The outward shift of the neighbours and maximum shift of a host atom tabulated here were calculated for 10 point defects in crystals that contain lithium. The calculations used LDA and were run in SIESTA.

| crystal | crystal structure | defect | mean outward shift of neighbours (Å) | max. shift of a host atom (Å) |
|---|---|---|---|---|
| Li4IN | R-3m | Li vacancy (6-fold site), cell of 23 atoms | -0.2 | 0.6 |
| LiInO | P4/mmm | In vacancy, cell of 23 atoms | 0.3 | 0.5 |
| LiZnPS4 | I-4 | Zn-on-P antisite, cell of 35 atoms | 0.2 | 0.2 |
| LiAlH4 | I4_1/a | Li vacancy, cell of 59 atoms | 0.0 | 0.2 |
| Li3Sb | Fm-3m | Sb vacancy, cell of 31 atoms | -0.1 | 0.1 |
| LiH | rock salt | Li vacancy, cell of 53 atoms | 0.1 | 0.1 |
| LiBr | I4/mmm | Li vacancy, +2% biaxial strain in the (001) plane, cell of 31 atoms | 0.1 | 0.1 |
| Li | R-3m | Li vacancy, +2% biaxial strain in the (111) plane, cell of 35 atoms | 0.0 | 0.1 |
| LiSb | P4/mmm | Sb-on-Li antisite, cell of 32 atoms | 0.1 | 0.1 |
| LiSrH3 | cubic perovskite | H vacancy, cell of 39 atoms | 0.0 | 0.0 |

Within this set, knowing the outward shift of the neighbours of a crystal says little about its maximum shift of a host atom.